Change in volume per atom, substitution energy and distance to the site's neighbours in point defects in crystals that contain silicon

The table lists the change in volume per atom, substitution energy and distance to the site's neighbours of 10 point defects in crystals that contain silicon, calculated with PET-OMat-S in UPET.

```
crystal     crystal structure                      defect  change in volume (%)  substitution energy (eV)  mean distance to neighbours (Å)
Si2GeN4                P2_1/m  Ce-doped, cell of 28 atoms                   6.9                      2.71                            2.125
Si3N4                  P6_3/m  Bi-doped, cell of 28 atoms                   6.2                      8.00                            2.125
CaSi2                    R-3m  In-doped, cell of 24 atoms                   3.0                      0.74                            2.561
HfCoNiSi2               I-4m2  Ga-doped, cell of 25 atoms                   0.9                      1.06                            2.348
SiC                 rock salt   B-doped, cell of 54 atoms                   0.8                      1.08                            2.066
CoPtSi2                Pmc2_1  Cu-doped, cell of 32 atoms                   0.8                      1.35                            2.568
ZrTiPt2Si2             Pmn2_1  Ga-doped, cell of 24 atoms                   0.7                      0.73                            2.676
Si5Ge2Sn                 P3m1  Al-doped, cell of 32 atoms                   0.3                      0.18                            2.439
TiSiC2                    R3m   N-doped, cell of 28 atoms                  -0.8                     -2.96                            1.964
SiGe                    I-4m2   B-doped, cell of 30 atoms                  -2.9                      0.62                            2.114
```

A higher substitution energy tends to come with a larger change in volume per atom. Compare Cu-doped CoPtSi2 and In-doped CaSi2. With 1.35 eV, the substitution energy of Cu-doped CoPtSi2 is higher than the 0.74 eV of In-doped CaSi2, yet its change in volume per atom, 0.8 %, is smaller than 3.0 %. Ce-doped Si2GeN4 has the largest change in volume per atom in the table (6.9 %), and B-doped SiGe has the smallest change in volume per atom (-2.9 %).

Defect energies are given for neutral defects, with atoms exchanged with the pure elements.